**Results for crystals that contain molybdenum: volume per atom, transverse speed of sound and Young's modulus**

For 15 crystals that contain molybdenum, the volume per atom, transverse speed of sound and Young's modulus were calculated with PBEsol, using SIESTA. The results are given in the table below.

```
crystal    structure  volume per atom (Å³)  transverse speed of sound (km/s)  Young's modulus (GPa)
NbMo       CsCl type                  16.4                               3.0                 235.60
NbMo            Cmmm                  16.4                               3.0                 229.64
TaW2Mo          Pmmm                  16.0                               2.8                 339.34
AgMo3     Cu3Au type                  15.4                               3.0                 249.47
AlOs2Mo      Heusler                  14.2                               2.9                 321.24
VMo        CsCl type                  14.1                               2.9                 201.29
MoO3            Cmcm                  14.1                               3.8                 159.69
MoO3          P4/nmm                  14.0                               4.3                 200.37
WMoO6           Amm2                  14.0                               3.5                 174.42
Re3MoO12       Im-3m                  13.3                               4.5                 334.17
ZrMoN2        P4/mmm                  10.9                               3.9                 327.26
HfMoN2         P-6m2                  10.8                               4.1                 481.67
TaMo3C4        Pm-3m                  10.4                               4.3                 476.88
TiMoN2         P-6m2                   9.7                               5.5                 550.60
VMoC2         P4/mmm                   9.6                               5.3                 521.57
```

The highest transverse speed of sound in the table belongs to TiMoN2, at 5.5 km/s, and the lowest to TaW2Mo, at 2.8 km/s. The transverse speed of sound broadly runs against the volume per atom: where the volume per atom is larger, the transverse speed of sound is mostly lower.

An exception is found in NbMo (CsCl type) and AlOs2Mo: although the volume per atom of NbMo (CsCl type) is larger (16.4 Å³ against 14.2 Å³), its transverse speed of sound is higher than that of AlOs2Mo (3.0 km/s against 2.9 km/s). Although the volume per atom of VMo (14.1 Å³) is close to that of MoO3 (P4/nmm) (14.0 Å³), their transverse speed of sound differs clearly: 2.9 km/s against 4.3 km/s. Among the crystals listed, 3 contain nitrogen. Their mean transverse speed of sound is 4.5 km/s, compared with 3.6 km/s for the rest.